Crystals that contain zinc: Young's modulus, elastic constant C44 and Poisson's ratio

To get a feel for how such data can be read, we start from a table of 9 crystals that contain zinc. Their Young's modulus, elastic constant C44 and Poisson's ratio were calculated with SevenNet-0 in SevenNet 0.13.0. The values of mean atomic mass are not outcomes of the calculations but follow from the formula of each crystal.

| crystal | structure | Young's modulus (GPa) | C44 (GPa) | mean atomic mass (u) | Poisson's ratio |
|---|---|---|---|---|---|
| LaZnGa | P-6m2 | 29.20 | 11.6 | 91.34 | 0.41 |
| ZnSe | wurtzite | 60.08 | 19.8 | 72.18 | 0.33 |
| ZnTe | zinc blende | 41.96 | 21.4 | 96.49 | 0.34 |
| MgZnTe2 | P4/mmm | 61.13 | 22.1 | 86.22 | 0.33 |
| ZnO | wurtzite | 105.10 | 34.9 | 40.69 | 0.37 |
| ZnPdPb2O6 | R3 | 99.67 | 37.5 | 68.22 | 0.34 |
| Zn2In2O5 | P6_3/mmc | 110.93 | 38.3 | 48.93 | 0.36 |
| Zn4CdO5 | I-4m2 | 85.11 | 48.0 | 45.39 | 0.38 |
| Zn3CdO4 | P-43m | 87.01 | 51.4 | 46.57 | 0.38 |

There is a clear inverse trend between the Young's modulus and the mean atomic mass. On the whole, the crystals with a higher Young's modulus show a lower mean atomic mass. We should not expect the rule to hold for every pair. For ZnPdPb2O6 and Zn4CdO5, the Young's modulus values are 99.67 GPa and 85.11 GPa, so ZnPdPb2O6 has the higher one, but the mean atomic mass values are 68.22 u and 45.39 u, and the mean atomic mass of ZnPdPb2O6 is higher. The mean Young's modulus is 97.56 GPa for the 5 crystals that contain oxygen and 48.09 GPa for the crystals that remain.